# Crystals of space group P6_3mc that contain nitrogen and their volume per atom, formation energy and band gap

For 9 crystals of space group P6_3mc that contain nitrogen we ran r2SCAN calculations in the unnamed plane-wave code. The table shows the resulting volume per atom, formation energy and band gap.

| crystal | volume per atom (Å³) | formation energy (eV/atom) | band gap (eV) |
|---|---|---|---|
| CuGeSN | 20.25 | 0.6667 | 0.0 |
| CuSiSN | 19.51 | 0.4701 | 0.0 |
| CuSeCN | 19.54 | 0.2288 | 2.2 |
| CuCSN | 16.96 | 0.0972 | 2.2 |
| WMo3N4 | 10.06 | -0.4570 | 0.0 |
| MoN | 10.04 | -0.5138 | 0.0 |
| AlGaInN3 | 12.40 | -0.6932 | 1.3 |
| AlGa2N3 | 11.05 | -0.9740 | 3.0 |
| AlB3N4 | 6.97 | -1.1596 | 5.6 |

The formation energy ranges from -1.1596 eV/atom for AlB3N4 up to 0.6667 eV/atom for CuGeSN. On the whole, a higher formation energy goes with a larger volume per atom in this table. Expect some exceptions. The tendency does not hold for WMo3N4 and AlGaInN3. The formation energy of WMo3N4 is -0.4570 eV/atom and that of AlGaInN3 is -0.6932 eV/atom, but the volume per atom of WMo3N4 (10.06 Å³) is smaller than that of AlGaInN3 (12.40 Å³). The mean formation energy is 0.3657 eV/atom for the 4 crystals that contain copper and -0.7595 eV/atom for all others. Keep in mind that not every crystal listed here has necessarily been made. Some are known only from calculations, and these calculations cannot show whether they can be made.